# Calculated lattice parameter a, density and bulk modulus of crystals of space group P-3m1 that contain germanium

The table lists the lattice parameter a, density and bulk modulus of 14 crystals of space group P-3m1 that contain germanium, calculated with PET-OMat-S in UPET.

```
crystal           a (Å)  density (g/cm³)  bulk modulus (GPa)
La2Zn3Ni2Pd2Ge3  5.4133             7.91                  93
Cr6GeSn          5.3601             7.87                 167
Ga2Ni9Ge         5.0523             8.99                 183
GaNi9Ge2         5.0492             9.04                 186
GePb2            4.6645             7.37                  31
Ge2SnTe2Se       4.2457             6.05                  46
CrGeTe2          4.1648             6.10                  53
Ni2RuGe6         4.0995             7.44                 112
MnCo2CuGe2       4.0737             8.48                 148
Fe3Co4Ni2Ge3     4.0618             8.63                 160
Fe2Co3Ge         4.0380             8.56                 168
GeSn2S3          4.0281             4.83                  56
Ta2NbGe3         3.7278            10.17                 141
Ge3C             3.6590             5.31                  69
```

The bulk modulus ranges from 31 GPa for GePb2 to 186 GPa for GaNi9Ge2. On the whole, the density and the bulk modulus rise together: where the density is higher, the bulk modulus is mostly higher too.

The trend does not hold everywhere. Compared with Fe2Co3Ge, Ta2NbGe3 has a higher density (10.17 g/cm³ against 8.56 g/cm³), but its bulk modulus is lower (141 GPa against 168 GPa). A mean bulk modulus of 159 GPa is found for the 3 crystals that contain cobalt, against 103 GPa for all other entries. For La2Zn3Ni2Pd2Ge3 the density is 7.91 g/cm³ and for Cr6GeSn it is 7.87 g/cm³, almost the same. Their bulk modulus, at 93 GPa and 167 GPa, is clearly different.

Not all of these crystals have necessarily been made. Such calculations cannot tell which can be, and some exist only on paper.